**Results for boron-doped crystals: change in volume per atom, substitution energy and distance to the site's neighbours**

The table below lists the change in volume per atom, substitution energy and distance to the site's neighbours of 13 boron-doped crystals, all calculated with PBE in the unnamed plane-wave code.

<table>
<tr><th>crystal</th><th>crystal structure</th><th>defect</th><th>change in volume (%)</th><th>substitution energy (eV)</th><th>mean distance to neighbours (Å)</th></tr>
<tr><td>BeF2</td><td>P3_121</td><td>B-doped, cell of 27 atoms</td><td>5.7</td><td>6.894</td><td>1.43</td></tr>
<tr><td>MgHfSi2O7</td><td>C2</td><td>B-doped, cell of 33 atoms</td><td>-1.9</td><td>3.920</td><td>1.49</td></tr>
<tr><td>VSiC2</td><td>P3m1</td><td>B-doped, cell of 32 atoms</td><td>-2.2</td><td>1.772</td><td>1.77</td></tr>
<tr><td>TaSi5C6</td><td>P3m1</td><td>B-doped, cell of 48 atoms</td><td>0.9</td><td>1.750</td><td>1.94</td></tr>
<tr><td>Si4GeC3</td><td>P-43m</td><td>B-doped, cell of 64 atoms</td><td>-1.2</td><td>1.451</td><td>1.87</td></tr>
<tr><td>Mg3Zn2O5</td><td>Immm</td><td>B-doped, cell of 50 atoms</td><td>1.1</td><td>1.422</td><td>1.89</td></tr>
<tr><td>ZrTi2C3</td><td>P-3m1</td><td>B-doped, cell of 24 atoms</td><td>0.9</td><td>1.145</td><td>2.30</td></tr>
<tr><td>SiGe4Sn3</td><td>P-43m</td><td>B-doped, cell of 32 atoms</td><td>-4.7</td><td>1.123</td><td>2.17</td></tr>
<tr><td>ZrSi2Ge2SnN8</td><td>Pm</td><td>B-doped, cell of 42 atoms</td><td>-2.5</td><td>0.944</td><td>1.64</td></tr>
<tr><td>TiNbInC</td><td>P-6m2</td><td>B-doped, cell of 32 atoms</td><td>0.8</td><td>0.733</td><td>2.20</td></tr>
<tr><td>Ti3WC2</td><td>Ima2</td><td>B-doped, cell of 24 atoms</td><td>1.0</td><td>0.663</td><td>2.17</td></tr>
<tr><td>Mg4CdO5</td><td>I4/m</td><td>B-doped, cell of 40 atoms</td><td>0.0</td><td>0.100</td><td>2.03</td></tr>
<tr><td>NbMo2CN2</td><td>P3m1</td><td>B-doped, cell of 24 atoms</td><td>0.7</td><td>0.097</td><td>2.24</td></tr>
</table>

Of all the crystals in the table, B-doped BeF2 has the highest substitution energy, at 6.894 eV, and B-doped NbMo2CN2 the lowest substitution energy, at 0.097 eV. If you sort the table by substitution energy, you will find that a higher substitution energy generally means a smaller distance to the site's neighbours. B-doped ZrTi2C3 and B-doped Mg4CdO5 are an example that does not fit. Although the substitution energy of B-doped ZrTi2C3 is higher (1.145 eV, versus 0.100 eV for B-doped Mg4CdO5), its distance to the site's neighbours is larger (2.30 Å, versus 2.03 Å). All defects considered here are neutral, and their energies refer to atoms exchanged with the pure elements.